Values of band gaps for 13 crystals that contain nitrogen are given below. They were computed with GPAW using LDA. Structure relaxation was carried out with PBEsol prior to the calculations reported here. The mean atomic mass listed for each crystal follows directly from its formula.

```
crystal    structure  band gap (eV)  mean atomic mass (u)
ScBN2           P3m1          1.861                    21
ScGaB2N4          Cm          1.920                    24
Cr4CN3          Cmmm          0.000                    33
ZnGeN2        P2_1/c          1.701                    42
CuPb2N2       I4/mmm          0.000                   101
Zr2SN2      P6_3/mmc          0.529                    49
NbCrCN           R3m          0.000                    43
Ta2NbV3N6        P-6          0.000                    58
TiGeN2O         P2_1          2.466                    33
K2NaN9          C2/m          4.036                    19
ScAl3N4           Cm          3.697                    23
GaIn2N3           Cm          0.231                    57
CrMoCN         P-6m2          0.000                    43
```

For the 3 entries that contain chromium, the mean band gap is 0.000 eV. It is 1.644 eV for all other entries. The data show a general tendency for band gap to fall as mean atomic mass rises. Zr2SN2 departs from the tendency relative to Cr4CN3: mean atomic mass 49 u against 33 u, band gap 0.529 eV against 0.000 eV. Its band gap is thus larger although its mean atomic mass is higher.